Calculated maximum zone-centre phonon frequency without LO shift and density of states near the Fermi level for crystals that contain ruthenium

All values in the table come from AM05 calculations in SIESTA, and they cover the maximum zone-centre phonon frequency without LO shift and density of states near the Fermi level of 7 crystals that contain ruthenium.

| crystal | structure | max. phonon at Γ, no LO shift (cm⁻¹) | DOS within 0.2 eV of the Fermi level (states/eV per atom) |
|---|---|---|---|
| PtRu | CsCl type | 174.8 | 1.4 |
| RuSi2 | fluorite | 279.6 | 0.7 |
| NiRu2 | P-3m1 | 254.3 | 1.4 |
| AlRu2W | Heusler | 324.2 | 1.1 |
| AlRu | CsCl type | 328.4 | 0.8 |
| AlRu2Mo | Heusler | 327.9 | 1.1 |
| RuSi | CsCl type | 252.2 | 0.1 |

No clear link shows up between the density of states near the Fermi level and the maximum zone-centre phonon frequency without LO shift in this set.